## Crystals of three elements compared by effective electron mass and effective hole mass

Here are 17 crystals of three elements with their effective electron mass and effective hole mass. The values come from PBEsol calculations run in GPAW 26.7.0. Before these calculations, the structures had been relaxed with PBE, which is another method.

| crystal | structure | electron mass (mₑ) | hole mass (mₑ) |
|---|---|---|---|
| Pb3SeS2 | Cmmm | 0.2 | 0.12 |
| AlGa3O6 | R3 | 0.3 | 1.47 |
| YInN2 | P4/nmm | 0.3 | 0.71 |
| Ge2N2O | Cmc2_1 | 0.3 | 1.51 |
| SiGeO4 | Pmmm | 0.3 | 1.33 |
| TlPbI3 | Cmcm | 0.3 | 0.81 |
| SnPbO3 | C2/m | 0.3 | 1.16 |
| TiSiC2 | P6_3mc | 0.4 | 0.68 |
| GeSnO3 | Amm2 | 0.4 | 1.80 |
| Ba2CaCl6 | I4/mmm | 0.4 | 2.01 |
| Si3GeO8 | P2/m | 0.4 | 1.28 |
| Li2HCl | P4/mbm | 0.5 | 0.70 |
| In2TeS | Fdd2 | 0.5 | 0.52 |
| MgBeO2 | P3m1 | 0.5 | 2.96 |
| ScInN2 | R-3m | 0.7 | 0.41 |
| TlReS4 | I4_1/amd | 0.7 | 0.77 |
| YAlO3 | R-3c | 1.1 | 0.93 |

There's no clear trend linking the effective hole mass to the effective electron mass among these crystals.